For 6 fluorine-doped crystals that contain oxygen, I calculated the change in volume per atom and maximum gap near the Fermi level with r2SCAN, using VASP. The values are collected below.

```
crystal    crystal structure                     defect  change in volume (%)  max. gap near the Fermi level (eV)
YClO                  P4/nmm  F-doped, cell of 24 atoms                -0.586                                 5.1
HfO2                  P2_1/c  F-doped, cell of 24 atoms                 1.157                                 4.6
SiGeSn2O8               Immm  F-doped, cell of 24 atoms                 3.540                                 1.7
GeO2                  rutile  F-doped, cell of 24 atoms                 3.853                                 1.7
SiGeO4                  Cmmm  F-doped, cell of 24 atoms                 3.857                                 2.9
SiO2                   I-42d  F-doped, cell of 24 atoms                 4.286                                 4.8
```

Of the crystals listed, F-doped SiO2 has the largest change in volume per atom, at 4.286 %, while F-doped YClO has the smallest, at -0.586 %. Comparing the maximum gap near the Fermi level with the change in volume per atom across the table, no consistent relation emerges. The 3 crystals that contain silicon have a mean change in volume per atom of 3.894 %, against 1.475 % for the others.